### A table of volumes per atom for crystals that contain nitrogen

The following table collects volumes per atom for 9 crystals that contain nitrogen. These are calculated values, obtained with PBE using the unnamed code. We should keep in mind that the mean atomic mass is taken from the formula. It is not a calculated result.

```json
[
  {"crystal": "La3RuN4", "structure": "P4mm", "mean atomic mass (u)": 71.73, "volume per atom (Å³)": 21.81},
  {"crystal": "TaZnAl2N4", "structure": "P4/mmm", "mean atomic mass (u)": 44.54, "volume per atom (Å³)": 10.64},
  {"crystal": "Rb2ZnPdC6N6", "structure": "Fm-3m", "mean atomic mass (u)": 31.18, "volume per atom (Å³)": 21.78},
  {"crystal": "Ta3BN3", "structure": "Pm-3m", "mean atomic mass (u)": 85.10, "volume per atom (Å³)": 11.78},
  {"crystal": "MgGe3N", "structure": "P3m1", "mean atomic mass (u)": 51.24, "volume per atom (Å³)": 18.81},
  {"crystal": "Mo3N4", "structure": "Pm-3m", "mean atomic mass (u)": 49.13, "volume per atom (Å³)": 10.61},
  {"crystal": "CaZrN", "structure": "P4/mmm", "mean atomic mass (u)": 48.44, "volume per atom (Å³)": 24.24},
  {"crystal": "Si2N", "structure": "Immm", "mean atomic mass (u)": 23.39, "volume per atom (Å³)": 18.70},
  {"crystal": "LuScN2", "structure": "P4/mmm", "mean atomic mass (u)": 61.98, "volume per atom (Å³)": 12.52}
]
```

The mean atomic mass and the volume per atom seem to vary independently of each other in this table. Of all the crystals listed, CaZrN has the largest volume per atom, at 24.24 Å³. The smallest volume per atom belongs to Mo3N4, at 10.61 Å³.